# Results for crystals of four elements: mean nearest-neighbour distances

Calculations with PBEsol in VASP were carried out for 17 crystals of four elements. The table gives the resulting mean nearest-neighbour distances. The mean atomic mass requires no calculation of the crystal, as it is fixed by the chemical formula.

| crystal | mean atomic mass (u) | mean nearest-neighbour distance (Å) |
|---|---|---|
| NaCuH2S2 (Pm) | 25.45 | 1.7183 |
| HfTi2GeO8 (C222) | 39.57 | 1.9193 |
| Y2AlInO6 (R3) | 41.56 | 2.0090 |
| MgZnCd2O4 (R3m) | 47.31 | 2.0215 |
| GaIn2Cu3O6 (P-3m1) | 48.83 | 1.9048 |
| Zr4Hf3C2N5 (I4mm) | 71.03 | 2.2591 |
| ZnCd3SeS3 (P1) | 72.22 | 2.4368 |
| La2GaNi8Cu (P-6m2) | 73.39 | 2.4948 |
| SiGeSn2Se8 (Imm2) | 80.83 | 2.5154 |
| CuAg2AsSe4 (I-4) | 83.76 | 2.4278 |
| Rb2Mg2I3Br3 (P-6m2) | 84.00 | 2.9808 |
| CoCu5AgPt (Pmm2) | 84.95 | 2.5175 |
| HfW2Si3Ge3 (I4mm) | 94.26 | 2.6565 |
| TaWSi2Ge2 (Amm2) | 94.37 | 2.6701 |
| Ir3RuSi3Ge (R3) | 104.33 | 2.4962 |
| PtSnTe2S2 (Cm) | 105.52 | 2.5314 |
| CuAgAu3Sn3 (P3m1) | 139.81 | 2.6992 |

- In general, the mean nearest-neighbour distance is larger where the mean atomic mass is higher, with some exceptions.
- The tendency does not hold for Ir3RuSi3Ge and Rb2Mg2I3Br3: with 104.33 u the mean atomic mass of Ir3RuSi3Ge is higher than the 84.00 u of Rb2Mg2I3Br3, while the mean nearest-neighbour distance of Ir3RuSi3Ge, 2.4962 Å, is smaller than that of Rb2Mg2I3Br3, 2.9808 Å.
- For CuAg2AsSe4 and Rb2Mg2I3Br3, the mean atomic mass values of 83.76 u and 84.00 u are nearly equal, whereas the mean nearest-neighbour distance values of 2.4278 Å and 2.9808 Å are not.